## Effective hole mass and minimum direct gap, crystals of four elements

Calculated effective hole mass and minimum direct gap of 10 crystals of four elements. Method r2SCAN, program VASP. Geometries come from a relaxation with PBE. Mean atomic mass follows from the formula, not from the calculations.

```json
[
  {"crystal": "Si2GeCO8", "structure": "P3", "mean atomic mass (u)": 22.40, "hole mass (mₑ)": 2.0, "minimum direct gap (eV)": 4.715},
  {"crystal": "Sc2AsPO8", "structure": "I-4m2", "mean atomic mass (u)": 26.98, "hole mass (mₑ)": 3.3, "minimum direct gap (eV)": 4.458},
  {"crystal": "TiSi2SnO8", "structure": "P3", "mean atomic mass (u)": 29.23, "hole mass (mₑ)": 1.6, "minimum direct gap (eV)": 4.009},
  {"crystal": "Li3TaTe4O12", "structure": "P1", "mean atomic mass (u)": 45.21, "hole mass (mₑ)": 2.6, "minimum direct gap (eV)": 3.531},
  {"crystal": "ZrHfPb2O6", "structure": "R3m", "mean atomic mass (u)": 78.01, "hole mass (mₑ)": 0.9, "minimum direct gap (eV)": 3.502},
  {"crystal": "ScNbPb2O6", "structure": "Amm2", "mean atomic mass (u)": 64.83, "hole mass (mₑ)": 0.6, "minimum direct gap (eV)": 3.221},
  {"crystal": "SrLi3AlTe4", "structure": "P-43m", "mean atomic mass (u)": 71.76, "hole mass (mₑ)": 0.8, "minimum direct gap (eV)": 1.939},
  {"crystal": "MgCdSeS", "structure": "P3m1", "mean atomic mass (u)": 61.94, "hole mass (mₑ)": 0.5, "minimum direct gap (eV)": 1.694},
  {"crystal": "Al2Ga2SbAs3", "structure": "Cm", "mean atomic mass (u)": 67.49, "hole mass (mₑ)": 0.1, "minimum direct gap (eV)": 0.949},
  {"crystal": "Al3B3AsP5", "structure": "Pmm2", "mean atomic mass (u)": 28.60, "hole mass (mₑ)": 0.3, "minimum direct gap (eV)": 0.917}
]
```

Crystals with a larger minimum direct gap mostly have a larger effective hole mass. Against the trend, Si2GeCO8 has a larger minimum direct gap than Sc2AsPO8, 4.715 eV against 4.458 eV, while its effective hole mass of 2.0 mₑ is smaller than the 3.3 mₑ of Sc2AsPO8. Effective hole mass is largest for Sc2AsPO8 (3.3 mₑ) and smallest for Al2Ga2SbAs3 (0.1 mₑ).